This table lists the densities of 7 crystals of space group Imm2 that contain selenium. The values were calculated with PBEsol in VASP. The calculations did not produce the mean atomic mass. It was worked out from the formula.

\begin{tabular}{lrr}
\hline
crystal & mean atomic mass (u) & density (g/cm³) \\
\hline
Cd4HgTe3Se2 & 119.1 & 6.219 \\
Zn5TeSe4 & 77.0 & 5.455 \\
SnPb2Te2Se & 144.5 & 7.759 \\
Hg5TeSe4 & 144.6 & 7.991 \\
Cd5TeSe4 & 100.6 & 5.691 \\
SnPb2TeSe2 & 136.4 & 7.703 \\
ZnHg2SeS2 & 101.6 & 6.938 \\
\hline
\end{tabular}

The density and the mean atomic mass seem to rise together. There may be exceptions to this. One exception can be seen when ZnHg2SeS2 is compared with Cd4HgTe3Se2. ZnHg2SeS2 has the higher density, 6.938 g/cm³ against 6.219 g/cm³. But its mean atomic mass is lower, 101.6 u against 119.1 u. Heavier atoms would make Cd4HgTe3Se2 denser. Its atoms, however, take up more room than those of ZnHg2SeS2. The volumes per atom are 31.8 Å³ and 24.3 Å³. Because density is mean atomic mass divided by volume per atom, Cd4HgTe3Se2 ends up less dense. Hg5TeSe4 has a density of 7.991 g/cm³. This is the highest density in the table. Zn5TeSe4 has the lowest density, at 5.455 g/cm³.